The table lists density of states near the Fermi level and outward shift of the neighbours for 14 magnesium vacancies in crystals that contain magnesium. All values were calculated with PBEsol in VASP 6.6.1.

```
crystal   crystal structure                                                                 defect  DOS within 0.4 eV of the Fermi level (states/eV per atom)  mean outward shift of neighbours (Å)
MgAgSb                I-4m2  Mg vacancy, +1.2% biaxial strain in the (001) plane, cell of 23 atoms                                                      0.222                                −0.070
MgW                    Cmmm  Mg vacancy, −1.5% biaxial strain in the (001) plane, cell of 35 atoms                                                      0.628                                −0.088
MgHf                   R-3m                                           Mg vacancy, cell of 31 atoms                                                      0.826                                −0.035
Mg6SnAs                Amm2                  Mg vacancy (next to 2 As and 10 Mg), cell of 31 atoms                                                      0.362                                −0.193
MgCuSi                P-62m                                           Mg vacancy, cell of 26 atoms                                                      0.401                                −0.048
MgCuSn         half-Heusler                                           Mg vacancy, cell of 23 atoms                                                      0.385                                −0.016
Mg3Cu5                 C222                   Mg vacancy (next to 8 Cu and 4 Mg), cell of 31 atoms                                                      0.316                                −0.063
Mg5TeS4                R-3m                             Mg vacancy (site 3 of 3), cell of 29 atoms                                                      0.171                                 0.082
MgSnSb2                 R3m                                           Mg vacancy, cell of 27 atoms                                                      0.348                                −0.552
Mg                      fcc                                           Mg vacancy, cell of 35 atoms                                                      0.467                                −0.026
MgTl              CsCl type                                           Mg vacancy, cell of 31 atoms                                                      0.396                                −0.123
Li11Mg                P-6m2                                           Mg vacancy, cell of 47 atoms                                                      0.462                                −0.009
Mg14SiSb              P-6m2                           Mg vacancy (next to 12 Mg), cell of 31 atoms                                                      0.395                                −0.029
MgAu              CsCl type                                           Mg vacancy, cell of 31 atoms                                                      0.274                                −0.025
```

Density of states near the Fermi level and outward shift of the neighbours do not follow each other in any clear way in this set. Density of states near the Fermi level spans from 0.171 states/eV per atom for the Mg vacancy in Mg5TeS4 to 0.826 states/eV per atom for the Mg vacancy in MgHf. So the Mg vacancy in MgHf has the highest density of states near the Fermi level and the Mg vacancy in Mg5TeS4 the lowest density of states near the Fermi level.